**Crystals of space group C2/c: band gap on the k-point mesh, net spin moment per atom and volume per atom**

This table contains band gap on the k-point mesh, net spin moment per atom and volume per atom of 8 crystals of space group C2/c. The values come from PBE+U calculations run in VASP. Gaps under 0.1 eV are given as zero.

```
crystal    gap on the k-point mesh (eV)  net moment per atom (μB)  volume per atom (Å³)
Gd3B2O6F3                           5.4                      1.50                 11.92
NaCaMnF6                            1.7                      0.44                 14.21
YMnWO6                              1.6                      0.44                 12.81
CaNiSi2O6                           4.5                      0.20                 11.29
KVCuO3                              1.8                      0.17                 16.52
MnTlCu2F7                           0.8                      0.00                 14.77
CsCoCuF5                            0.9                      0.00                 16.63
VTeO4F                              1.1                      0.00                 15.17
```

Crystals with a larger net spin moment per atom tend to have a larger band gap on the k-point mesh as well. The tendency does not hold for YMnWO6 compared with KVCuO3. With net spin moment per atom values of 0.44 μB and 0.17 μB, their band gaps on the k-point mesh are 1.6 eV and 1.8 eV, so the band gap on the k-point mesh of YMnWO6 is smaller. The 3 crystals that contain copper have a mean net spin moment per atom of 0.06 μB. For the others the mean is 0.52 μB.